**Computed work function and density of states near the Fermi level, films that contain tantalum**

The table below lists the work function and density of states near the Fermi level of 9 films that contain tantalum, which I calculated with LDA in Quantum ESPRESSO 7.5. The structures were relaxed beforehand with PBE, not with the method used here.

| crystal | crystal structure | film | work function (eV) | DOS within 0.2 eV of the Fermi level (states/eV per atom) |
|---|---|---|---|---|
| Ta2Se2O3(010) | – | 13 Å, Se at the surface | 4.63 | 0.396 |
| TaN(11-20) | WC type | 10.3 Å | 4.69 | 0.439 |
| TaB(110) | – | 11 Å, Ta at the surface | 4.57 | 0.542 |
| TaNbAsP(010) | Imm2 | 10.3 Å | 4.87 | 0.571 |
| Ta2N(10-10) | CdI2 type | 13.4 Å | 4.25 | 0.574 |
| TaAlRu2(110) | P4/mmm | 8.8 Å | 4.94 | 0.616 |
| Ta3W5Mo2(010) | – | 12 Å, Mo at the surface | 4.84 | 0.693 |
| Ta4Au(111) | – | 10 Å, Au at the surface | 4.95 | 1.167 |
| Ti2Ta(111) | – | 14 Å, Ta at the surface | 5.18 | 1.679 |

As a rule in this table, a higher density of states near the Fermi level goes together with a larger work function. One pair that does not fit is Ta2N(10-10) (density of states near the Fermi level 0.574 states/eV per atom, work function 4.25 eV) and TaN(11-20) (density of states near the Fermi level 0.439 states/eV per atom, work function 4.69 eV). The density of states near the Fermi level of Ta2N(10-10) is higher, and still its work function is smaller.